**Computed Fermi velocity and mean nearest-neighbour distance for crystals that contain phosphorus**

Listed are 14 crystals that contain phosphorus with their Fermi velocity and mean nearest-neighbour distance, each calculated with PBEsol in VASP 6.6.1.

| crystal | mean Fermi velocity (×10⁵ m/s) | mean nearest-neighbour distance (Å) |
|---|---|---|
| PO2 (fluorite) | 5.18 | 2.04 |
| Cu2PF (R-3m) | 5.86 | 2.32 |
| MnSnPN (P3m1) | 3.08 | 2.04 |
| GaP (NiAs type) | 7.58 | 2.55 |
| InPS2 (P-6m2) | 6.23 | 2.51 |
| Zn2PF (R-3m) | 5.49 | 2.43 |
| PdPtSbP (P3m1) | 5.99 | 2.58 |
| LuYPCl (R3m) | 5.15 | 2.69 |
| AgAsPI (Pmm2) | 7.03 | 2.56 |
| ScP2 (P6/mmm) | 8.12 | 2.52 |
| NbP (Cmcm) | 4.21 | 2.48 |
| GaSbPN (P3m1) | 11.44 | 2.02 |
| NbCuP2 (R-3m) | 4.58 | 2.49 |
| BSbAsP (R3m) | 12.80 | 2.14 |

In this table, the Fermi velocity and the mean nearest-neighbour distance show no clear connection. Nearly equal in Fermi velocity (5.18 ×10⁵ m/s and 5.15 ×10⁵ m/s), PO2 and LuYPCl differ clearly in mean nearest-neighbour distance (2.04 Å and 2.69 Å). No crystal in the table exceeds the Fermi velocity of BSbAsP (12.80 ×10⁵ m/s), and none falls below that of MnSnPN (3.08 ×10⁵ m/s).